PBEsol calculations in Quantum ESPRESSO gave the density of states near the Fermi level, surface energy and work function listed here for 11 films with (10-10) faces.

| crystal | crystal structure | film | DOS within 0.2 eV of the Fermi level (states/eV per atom) | surface energy (J/m²) | work function (eV) |
|---|---|---|---|---|---|
| PdTe2(10-10) | CdI2 type | 7.0 Å | 0.27 | 0.5 | 4.83 |
| CaMg2(10-10) | P6_3/mmc | 10.8 Å | 0.84 | 0.7 | 3.15 |
| NiBi(10-10) | NiAs type | 10.7 Å | 0.69 | 0.9 | 4.19 |
| TiSe(10-10) | NiAs type | 11.6 Å | 0.92 | 1.1 | 3.95 |
| AlCu(10-10) | R-3m | 7.1 Å | 0.28 | 1.1 | 4.34 |
| MoN(10-10) | P6_3/mmc | 4.9 Å | 0.50 | 2.2 | 4.57 |
| Zr2AlC(10-10) | P6_3/mmc | 11.4 Å | 0.61 | 2.4 | 3.76 |
| CoRh(10-10) | NiAs type | 4.5 Å | 1.31 | 2.4 | 5.14 |
| CuRu(10-10) | R-3m | 5.3 Å | 1.50 | 2.6 | 4.81 |
| NiRu(10-10) | R-3m | 4.5 Å | 1.92 | 2.9 | 4.85 |
| Tc(10-10) | hcp | 4.7 Å | 1.16 | 2.9 | 4.62 |

Broadly, density of states near the Fermi level and surface energy rise together, so a higher density of states near the Fermi level usually means a higher surface energy. CaMg2(10-10) goes against this: its density of states near the Fermi level is higher than that of MoN(10-10) (0.84 states/eV per atom against 0.50 states/eV per atom), yet its surface energy is lower (0.7 J/m² against 2.2 J/m²).